Crystals of four elements and their minimum optical phonon frequency, bulk modulus and formation energy

Calculations with PET-OMat-S+D3(BJ) in UPET 0.3.1 gave the minimum optical phonon frequency, bulk modulus and formation energy of 10 crystals of four elements. The table shows the results.

```
crystal            min. optical phonon at Γ (cm⁻¹)  bulk modulus (GPa)  formation energy (eV/atom)
ScSb3Te4Se2 (Pm)                                45                36.5                     -0.4771
Ti2BrN2Cl (Pmm2)                                78                47.4                     -1.6356
Zn4Te2SeS (Pm)                                  24                53.6                     -0.5227
Cs5SrCaP3 (I-4m2)                               35                21.1                     -0.4761
Mg3HgSeS3 (Pm)                                  25                55.4                     -1.1231
SrLiTiH6 (F-43m)                               161                37.3                     -0.2350
YGa2InN4 (I-4)                                 140               140.5                     -0.6622
InSb3Te4Se2 (Pm)                                49                40.8                     -0.2170
Zn2GeSnN4 (Pc)                                 104               154.0                     -0.2183
ZnHg4Se3S2 (Imm2)                               13                52.3                     -0.2773
```

There is no clear trend between the formation energy and the bulk modulus among these crystals.